This table covers 7 crystals of space group R-3m. The columns give Young's modulus and Poisson's ratio, calculated with PET-OMAD-S using UPET 0.3.1.

```
crystal   Young's modulus (GPa)  Poisson's ratio
LiAlO2                   236.01           0.2191
MgHfAs2                  104.86           0.2771
K4HgP2                    20.70           0.3029
Rb4HgP2                   17.68           0.3113
Cs4HgP2                   16.38           0.3154
TaW3                     263.91           0.3335
Al2Cu5Ag                  78.52           0.4001
```

Al2Cu5Ag has the highest Poisson's ratio in the table, at 0.4001. LiAlO2 has the lowest, at 0.2191. Knowing the Young's modulus of a crystal here says little about its Poisson's ratio.